For 11 crystals that contain aluminium, the effective hole masses were calculated with PBE using GPAW 26.7.0, and the results are collected in the table below. Before these calculations, all structures had been relaxed with PBEsol. The calculations do not produce the mean atomic mass, which is determined by the formula of each crystal.

```
crystal       structure  mean atomic mass (u)  hole mass (mₑ)
ScAl3O6              Cm                 22.19           3.947
Al3GaO6              Cm                 24.67           3.453
Sc3AlO6              Cm                 25.78           2.357
TiNbAlO6         P4_2nm                 29.31           1.999
Sc3Al2InN6         P3m1                 32.31           0.545
Ga3AlN4            P3m1                 36.52           0.549
AlGa2In2N5         Imm2                 46.61           0.287
AlGa2InAs2P2         Pm                 61.63           0.167
Al2Ga3Sb5          Imm2                 87.19           0.091
AlGa2Sb3           Imm2                 88.62           0.081
AlGaCdTe4           I-4                102.79           0.262
```

In terms of effective hole mass, the extremes are ScAl3O6 (3.947 mₑ) and AlGa2Sb3 (0.081 mₑ). Crystals with a higher mean atomic mass generally have a smaller effective hole mass, although the trend is not without exceptions. The tendency does not hold for AlGaCdTe4 and Al2Ga3Sb5. The mean atomic mass is 102.79 u for AlGaCdTe4 and 87.19 u for Al2Ga3Sb5, while the effective hole mass is 0.262 mₑ and 0.091 mₑ respectively, so the effective hole mass of AlGaCdTe4 is larger. Averaged over the 4 crystals that contain oxygen, the effective hole mass is 2.939 mₑ. The remaining crystals average 0.283 mₑ.